### Volume per atom, density and density of states near the Fermi level of crystals that contain ruthenium, a worked exercise

Consider the following 8 crystals that contain ruthenium. Their volume per atom, density and density of states near the Fermi level were calculated using VASP at the AM05 level, and the results are given in the table. We should add that the mean atomic mass comes from the formula of each crystal rather than from the calculations.

```
crystal            volume per atom (Å³)  mean atomic mass (u)  density (g/cm³)  DOS within 0.2 eV of the Fermi level (states/eV per atom)
KScRu2O6 (P4/mmm)                11.337                    38             5.60                                                        0.6
IrRuSi4 (P4/mmm)                 14.967                    68             7.50                                                        0.6
Al5RuW2 (P4/mmm)                 14.616                    75             8.57                                                        0.6
TiRu2Mo (P4/mmm)                 14.187                    86            10.12                                                        0.7
NbRu (CsCl type)                 15.377                    97            10.47                                                        1.5
Ti2TaNbRu4 (Pmmm)                14.718                    97            10.91                                                        0.8
RhRu (C2)                        13.236                   102            12.79                                                        0.9
TaNbPtRu5 (Pmm2)                 14.331                   122            14.11                                                        0.9
```

Looking down the volume per atom column, the values run from 11.337 Å³ for KScRu2O6 up to 15.377 Å³ for NbRu. Knowing the volume per atom of a crystal in this table tells us little about its density of states near the Fermi level. The 3 crystals that contain niobium have a mean volume per atom of 14.809 Å³, while the others average 13.669 Å³.

Whether all of these crystals can actually be made is not something these calculations reveal, and some have so far existed only on paper.